### Crystals that contain nitrogen: mean nearest-neighbour distance, density and formation energy

This table contains calculated values of mean nearest-neighbour distance, density and formation energy for 10 crystals that contain nitrogen. The calculations used PBEsol and were carried out in the unnamed code. Mean atomic masses are obtained from the formulas, not from the calculations.

```
crystal     structure  mean nearest-neighbour distance (Å)  density (g/cm³)  formation energy (eV/atom)  mean atomic mass (u)
Hf5N4            R-3m                                2.235            13.86                      -1.673                 105.4
Ta5VN6             Cm                                2.056            13.23                      -1.294                  86.6
Y3Al3In2N8         Cm                                2.170             6.09                      -0.957                  43.1
TiW3N4          P-6m2                                2.137            13.83                      -0.754                  81.9
Al2Ga4PN5          C2                                1.970             4.85                      -0.638                  36.2
MgGa2GeN4         I-4                                1.919             5.26                      -0.592                  36.6
ScAlGa6N8        C2/m                                2.064             6.57                      -0.519                  37.6
AlGa3AsN3        P3m1                                1.993             5.39                      -0.346                  44.1
Ga4InAs4N         R3m                                2.313             5.57                      -0.209                  70.7
AgH2N             I-4                                1.355             4.67                       0.144                  31.0
```

On the whole, formation energy decreases as density increases. Entries with a higher density mostly show a lower formation energy. Ga4InAs4N and Al2Ga4PN5 deviate from this tendency. Ga4InAs4N has the higher density of the two (5.57 g/cm³ against 4.85 g/cm³), yet its formation energy is higher than that of Al2Ga4PN5 (-0.209 eV/atom against -0.638 eV/atom). The highest formation energy in the table belongs to AgH2N (0.144 eV/atom), the lowest to Hf5N4 (-1.673 eV/atom).